This table summarises the Poisson's ratio, band gap, longitudinal speed of sound and lattice parameter a of 15 crystals of space group Imm2. The values are not measured but were calculated with LDA in CP2K.

| crystal | Poisson's ratio | band gap (eV) | longitudinal speed of sound (km/s) | a (Å) |
|---|---|---|---|---|
| Al3P2N | 0.2640 | 0.237 | 8.49 | 3.566 |
| Si2Ge2PbC | 0.2148 | 0.000 | 5.38 | 3.802 |
| Zn3Hg2SeS4 | 0.3475 | 0.417 | 4.19 | 3.900 |
| Ga3As2P | 0.2408 | 0.821 | 5.34 | 3.922 |
| In4BAsP4 | 0.3248 | 0.000 | 4.87 | 3.922 |
| ZnCd2S3 | 0.3525 | 1.098 | 4.60 | 3.957 |
| Si2Ge3Pb | 0.2201 | 0.000 | 4.82 | 4.014 |
| Si3Ge5Sn2 | 0.2142 | 0.290 | 5.32 | 4.018 |
| Si3GeSn2 | 0.2422 | 0.000 | 5.34 | 4.050 |
| AlIn4AsP4 | 0.2905 | 0.666 | 5.03 | 4.100 |
| Ga3Sb2P | 0.2436 | 0.171 | 4.68 | 4.127 |
| ZnCd2Se3 | 0.3490 | 0.542 | 3.92 | 4.144 |
| Al3Sb2As | 0.2595 | 1.052 | 5.07 | 4.208 |
| In3Sb2P | 0.2921 | 0.000 | 3.93 | 4.424 |
| ZnHg2Te3 | 0.3382 | 0.000 | 3.12 | 4.462 |

Of the crystals listed, ZnCd2S3 has the highest Poisson's ratio, at 0.3525, and Si3Ge5Sn2 the lowest Poisson's ratio, at 0.2142. As a rule, though with some exceptions, the crystals with a higher Poisson's ratio are those with a lower longitudinal speed of sound. Al3P2N departs from this tendency. Its Poisson's ratio is higher than that of Si2Ge3Pb (0.2640 against 0.2201), yet its longitudinal speed of sound is higher (8.49 km/s against 4.82 km/s). The mean Poisson's ratio is 0.3468 among the 4 crystals that contain zinc and 0.2551 among those that do not.